We calculated the isotopically pure lattice thermal conductivity at 300 K, Young's modulus and refractive index of 9 crystals of space group P4/nmm with PBEsol, using VASP. The results are listed below.

\begin{tabular}{lrrr}
\hline
crystal & lattice thermal conductivity at 300 K, single isotopes (W/(m K)) & Young's modulus (GPa) & long-wavelength refractive index \\
\hline
CaHgF4 & 2 & 74 & 1.723 \\
CsKS & 1 & 20 & 1.937 \\
KLiSe & 4 & 40 & 2.031 \\
RbLiSe & 2 & 36 & 2.053 \\
CsLiS & 2 & 37 & 2.091 \\
KNaTe & 1 & 25 & 2.092 \\
CsLiSe & 1 & 32 & 2.145 \\
KMgP & 4 & 53 & 2.473 \\
KMgSb & 3 & 38 & 2.785 \\
\hline
\end{tabular}

The refractive index is highest for KMgSb, at 2.785, and lowest for CaHgF4, at 1.723. Sorting the rows by isotopically pure lattice thermal conductivity at 300 K leaves the refractive index without any recognisable pattern. Down the group, the refractive index rises without a break: KLiSe 2.031, RbLiSe 2.053, CsLiSe 2.145.